**A table of crystals that contain selenium with formation energy, Debye temperature, shear modulus and longitudinal speed of sound**

So we have 13 crystals that contain selenium. For each, the table shows the formation energy, Debye temperature, shear modulus and longitudinal speed of sound, calculated with PET-MAD-S 1.6. The code was UPET. A caveat. Not all of these crystals may be makeable. This kind of calculation does not say. Some are known only on paper.

| crystal | structure | formation energy (eV/atom) | elastic Debye temperature (K) | shear modulus (GPa) | longitudinal speed of sound (km/s) |
|---|---|---|---|---|---|
| Cd2Hg2TeSeS2 | Pm | −0.4711 | 158.59 | 13.5 | 3.21 |
| ZnHgTeSe | Pmm2 | −0.4565 | 175.00 | 17.6 | 3.23 |
| Sn2Pb2Te3Se | C2/m | −0.4294 | 179.87 | 21.3 | 3.11 |
| Be2Cd2Te3Se | R3m | −0.5401 | 228.01 | 22.9 | 3.80 |
| MgZnTeSe | Pmm2 | −0.9712 | 233.43 | 20.0 | 4.05 |
| CaSn3Se4 | Pm-3m | −0.8845 | 245.56 | 27.0 | 4.01 |
| Ga4GeSb2Se | I-42m | −0.2587 | 262.11 | 29.5 | 4.14 |
| Zn4TeSe2S | P3m1 | −0.7978 | 274.88 | 28.8 | 4.36 |
| Cu2GeSe2S | Imm2 | −0.3200 | 277.06 | 27.2 | 4.47 |
| Al2GaInSe6 | R3 | −0.7202 | 278.01 | 29.3 | 4.62 |
| Mg6Te5Se | P-3m1 | −1.0586 | 294.58 | 32.5 | 4.41 |
| Ge3SeS2 | P-3m1 | −0.1554 | 329.10 | 36.1 | 4.67 |
| AlCuSeS | P-4 | −0.8678 | 335.23 | 31.2 | 5.25 |

Which crystal has the highest formation energy? That's Ge3SeS2, at −0.1554 eV/atom. The lowest belongs to Mg6Te5Se, at −1.0586 eV/atom. Compare the Debye temperature with the formation energy. There's no clear pattern in this table.